### Table of substitution energy and distance to the site's neighbours for cobalt-doped crystals

We calculate the substitution energy and distance to the site's neighbours of 10 cobalt-doped crystals with PBE, using the unnamed plane-wave code, and collect the results in the table below.

| crystal | crystal structure | defect | substitution energy (eV) | mean distance to neighbours (Å) |
|---|---|---|---|---|
| NaMnO2 | P2/c | Co-doped, cell of 32 atoms | 2.33 | 1.911 |
| InCuO2 | R-3m | Co-doped, cell of 28 atoms | 2.26 | 2.093 |
| CrFeO3 | R-3 | Co-doped, cell of 40 atoms | 0.84 | 1.990 |
| Ti2AlPt2P | R3m | Co-doped, cell of 24 atoms | 0.66 | 2.442 |
| KFeTe2 | C2/c | Co-doped, +3% biaxial strain in the (010) plane, cell of 32 atoms | 0.46 | 2.520 |
| Os | hcp | Co-doped, cell of 36 atoms | 0.37 | 2.706 |
| Ru | fcc | Co-doped, cell of 27 atoms | 0.29 | 2.676 |
| Pd2Pt | P-3m1 | Co-doped, cell of 24 atoms | 0.16 | 2.752 |
| GaInSbN | R3m | Co-doped, cell of 28 atoms | -0.12 | 1.790 |
| ZnPt3O6 | Cmmm | Co-doped, cell of 40 atoms | -1.18 | 1.947 |

Co-doped NaMnO2 has the highest substitution energy in the table, 2.33 eV, and Co-doped ZnPt3O6 has the lowest, -1.18 eV. In this table the substitution energy does not follow the distance to the site's neighbours in any clear way. If you average the substitution energy over the 3 crystals that contain platinum, you get -0.12 eV. For the remaining crystals you get 0.92 eV. Co-doped NaMnO2 and Co-doped ZnPt3O6 have nearly the same distance to the site's neighbours (1.911 Å and 1.947 Å) but clearly different substitution energies: 2.33 eV and -1.18 eV.

The defects here are neutral, and the pure elements serve as the reference for the exchanged atoms.